This section turns to 9 crystals that contain sodium, whose formation energy, effective electron mass and volume per atom were computed with r2SCAN as implemented in VASP 6.6.1 and are listed in the table that follows.

```
crystal               formation energy (eV/atom)  electron mass (mₑ)  volume per atom (Å³)
NaBO2 (I-42d)                             -2.403               0.547                 8.440
NaCdBO3 (C2/c)                            -2.015               0.443                11.837
Na6SbAsO8 (P23)                           -1.790               0.462                14.342
NaZr2BiO6 (P4mm)                          -2.812               1.003                14.395
RbNaBeF4 (P6_3)                           -3.263               0.622                16.204
CsRb3Na2O6 (Pmm2)                         -1.107               1.643                20.550
Na4TiZn2SnSe6S2 (Cm)                      -1.033               0.297                24.712
Na2BeSnSe4 (I-42m)                        -0.856               0.232                26.355
KNa5Sb2 (P3m1)                            -0.563               0.127                31.285
```

Of all the crystals listed, CsRb3Na2O6 shows the largest effective electron mass (1.643 mₑ), while the smallest effective electron mass belongs to KNa5Sb2 (0.127 mₑ). The effective electron mass and the formation energy tend to run in opposite directions here: a larger effective electron mass usually goes together with a lower formation energy. The comparison between CsRb3Na2O6 and NaBO2 does not fit this picture. The effective electron mass of CsRb3Na2O6 is 1.643 mₑ, larger than the 0.547 mₑ of NaBO2, but the formation energy of CsRb3Na2O6 is higher, at -1.107 eV/atom compared with -2.403 eV/atom. Taken as a group, the 5 crystals that contain oxygen show a mean effective electron mass of 0.820 mₑ, compared with 0.320 mₑ for the others.